Here are 12 crystals that contain zinc. The columns show band gaps. These are calculated values. The method is PBEsol, and the program is Quantum ESPRESSO. The mean atomic mass is known from the formula alone. The calculations do not produce it. With PBEsol, calculated band gaps tend to fall below measured values.

| crystal | mean atomic mass (u) | band gap (eV) |
|---|---|---|
| ZnBe2H6 (C222) | 9.9 | 4.91 |
| MgZnGe2O6 (C2/c) | 33.1 | 2.43 |
| Zn3Si2GeN6 (C2/m) | 34.1 | 1.55 |
| ZnBeS2 (P-6m2) | 34.6 | 2.05 |
| Zn2Sn3O8 (P6_3mc) | 47.3 | 1.38 |
| LiZn2Ni (Heusler) | 49.1 | 0.00 |
| ZnAlAsS (R3m) | 49.8 | 1.16 |
| ZnAl3In (P-1) | 52.2 | 0.00 |
| ZnCd3O4 (Pmm2) | 58.3 | 0.00 |
| LiZnSb (half-Heusler) | 64.7 | 0.80 |
| ZnAlPd (half-Heusler) | 66.3 | 0.00 |
| CaLa2HfZn4 (R-3m) | 94.7 | 0.00 |

There is an inverse trend here. Where the mean atomic mass is higher, the band gap is mostly smaller. LiZnSb and LiZn2Ni break this trend. LiZnSb has the higher mean atomic mass of the two, 64.7 u against 49.1 u. Yet its band gap is larger: 0.80 eV against 0.00 eV.